# Band gap, electron affinity and ionisation energy of films that contain tellurium

For 9 films that contain tellurium, the table gives the band gap, electron affinity and ionisation energy as calculated with WC in Quantum ESPRESSO. Before these calculations, the structures had been relaxed with another method, PBE.

```
crystal            crystal structure                    film  band gap (eV)  electron affinity (eV)  ionisation energy (eV)
SnPbTeS(010)                      Cm                   8.8 Å           0.94                     3.7                   4.599
Al4TeSeC2(11-20)                   –  7 Å, Se at the surface           0.90                     4.1                   4.974
Al2TeC(11-20)                      –  7 Å, Te at the surface           0.78                     3.9                   4.724
MgCd2Te3(11-20)                 P3m1                   9.3 Å           1.66                     3.9                   5.529
Cd2HgTe3(100)                  I-4m2                   4.7 Å           1.48                     3.8                   5.324
Bi2Sb2Te3Se3(010)                 Cm                   8.4 Å           1.08                     4.1                   5.219
PtTe2(10-10)               CdI2 type                   3.5 Å           0.41                     4.4                   4.855
CdPbTeSe(11-20)                  R3m                   8.7 Å           1.59                     3.5                   5.140
MgTe(10-10)                 wurtzite                  16.0 Å           2.31                     3.5                   5.851
```

In most cases, a crystal with a higher ionisation energy also has a larger band gap. PtTe2(10-10) goes against this tendency. Its ionisation energy is higher than that of SnPbTeS(010) (4.855 eV against 4.599 eV), yet its band gap, 0.41 eV, is smaller than the 0.94 eV of SnPbTeS(010). Looking at the ionisation energy column, the highest value belongs to MgTe(10-10) (5.851 eV) and the lowest to SnPbTeS(010) (4.599 eV).